# Table of crystals of space group C2 with density and mean nearest-neighbour distance

Below are 10 crystals of space group C2. Their density and mean nearest-neighbour distance were calculated with r2SCAN+D3(BJ). The program was VASP 6.6.1. Unlike the other values, the mean atomic mass is fixed by the formula.

| crystal | density (g/cm³) | mean nearest-neighbour distance (Å) | mean atomic mass (u) |
|---|---|---|---|
| Te2Se | 5.9 | 2.6398 | 111.39 |
| TeSe | 5.7 | 2.6093 | 103.29 |
| TeSe2 | 5.5 | 2.4830 | 95.18 |
| AgSbP2Se6 | 5.0 | 2.3179 | 76.54 |
| VAgP2Se6 | 5.0 | 2.2967 | 69.46 |
| TiBr2Cl2 | 3.4 | 2.3327 | 55.71 |
| Ta2I2F11 | 5.2 | 1.9981 | 54.98 |
| ZnGeCl6 | 3.2 | 2.3218 | 43.84 |
| As2I2F11 | 4.3 | 1.8566 | 40.84 |
| TeSeO6 | 5.0 | 1.8323 | 37.82 |

As a rule, a higher mean atomic mass goes with a larger mean nearest-neighbour distance in this table. Compare AgSbP2Se6 with TiBr2Cl2. AgSbP2Se6 has a mean atomic mass of 76.54 u, TiBr2Cl2 one of 55.71 u. Still, AgSbP2Se6 has a smaller mean nearest-neighbour distance, with 2.3179 Å against 2.3327 Å. Te2Se has the largest mean nearest-neighbour distance, with 2.6398 Å. TeSeO6 has the smallest, with 1.8323 Å.